Crystals of space group Pmmm compared by densities of states near the Fermi level

Below are PBE values of densities of states near the Fermi level for 19 crystals of space group Pmmm, obtained with Quantum ESPRESSO. All crystal structures had been relaxed with PBEsol prior to these calculations. Mean atomic masses are taken from the formulas rather than computed.

```json
[
  {"crystal": "Al4NiCu2Ag", "mean atomic mass (u)": 50, "DOS within 0.2 eV of the Fermi level (states/eV per atom)": 0.22},
  {"crystal": "Fe2CoNi", "mean atomic mass (u)": 57, "DOS within 0.2 eV of the Fermi level (states/eV per atom)": 0.96},
  {"crystal": "Sn3Sb", "mean atomic mass (u)": 119, "DOS within 0.2 eV of the Fermi level (states/eV per atom)": 0.54},
  {"crystal": "Al7Cu", "mean atomic mass (u)": 32, "DOS within 0.2 eV of the Fermi level (states/eV per atom)": 0.39},
  {"crystal": "ZnInB4", "mean atomic mass (u)": 37, "DOS within 0.2 eV of the Fermi level (states/eV per atom)": 0.14},
  {"crystal": "FeNiPt2", "mean atomic mass (u)": 126, "DOS within 0.2 eV of the Fermi level (states/eV per atom)": 1.02},
  {"crystal": "Pb3Sb", "mean atomic mass (u)": 186, "DOS within 0.2 eV of the Fermi level (states/eV per atom)": 0.57},
  {"crystal": "ZnPbB4", "mean atomic mass (u)": 53, "DOS within 0.2 eV of the Fermi level (states/eV per atom)": 0.24},
  {"crystal": "CoNiRu2", "mean atomic mass (u)": 80, "DOS within 0.2 eV of the Fermi level (states/eV per atom)": 1.22},
  {"crystal": "ZnGeB4", "mean atomic mass (u)": 30, "DOS within 0.2 eV of the Fermi level (states/eV per atom)": 0.21},
  {"crystal": "CoRuWMo", "mean atomic mass (u)": 110, "DOS within 0.2 eV of the Fermi level (states/eV per atom)": 0.82},
  {"crystal": "AlCuRh", "mean atomic mass (u)": 64, "DOS within 0.2 eV of the Fermi level (states/eV per atom)": 0.38},
  {"crystal": "GaInNi4Sn2", "mean atomic mass (u)": 82, "DOS within 0.2 eV of the Fermi level (states/eV per atom)": 0.33},
  {"crystal": "Al4NiCu2Pt", "mean atomic mass (u)": 61, "DOS within 0.2 eV of the Fermi level (states/eV per atom)": 0.25},
  {"crystal": "Ti2TaAl3", "mean atomic mass (u)": 60, "DOS within 0.2 eV of the Fermi level (states/eV per atom)": 0.63},
  {"crystal": "Al7Pt", "mean atomic mass (u)": 48, "DOS within 0.2 eV of the Fermi level (states/eV per atom)": 0.33},
  {"crystal": "TaCoRuMo", "mean atomic mass (u)": 109, "DOS within 0.2 eV of the Fermi level (states/eV per atom)": 1.03},
  {"crystal": "CoNiMo2", "mean atomic mass (u)": 77, "DOS within 0.2 eV of the Fermi level (states/eV per atom)": 0.76},
  {"crystal": "Al2GaInNi4", "mean atomic mass (u)": 59, "DOS within 0.2 eV of the Fermi level (states/eV per atom)": 0.43}
]
```

Among these crystals, CoNiRu2 shows the highest density of states near the Fermi level and ZnInB4 the lowest, with 1.22 states/eV per atom and 0.14 states/eV per atom. Crystals with a higher density of states near the Fermi level mostly have a higher mean atomic mass as well.

Fe2CoNi and GaInNi4Sn2 run against this trend. The density of states near the Fermi level of Fe2CoNi is higher (0.96 states/eV per atom against 0.33 states/eV per atom), but its mean atomic mass is lower (57 u against 82 u). The mean density of states near the Fermi level is 1.02 states/eV per atom for the 3 crystals that contain ruthenium and 0.46 states/eV per atom for all others.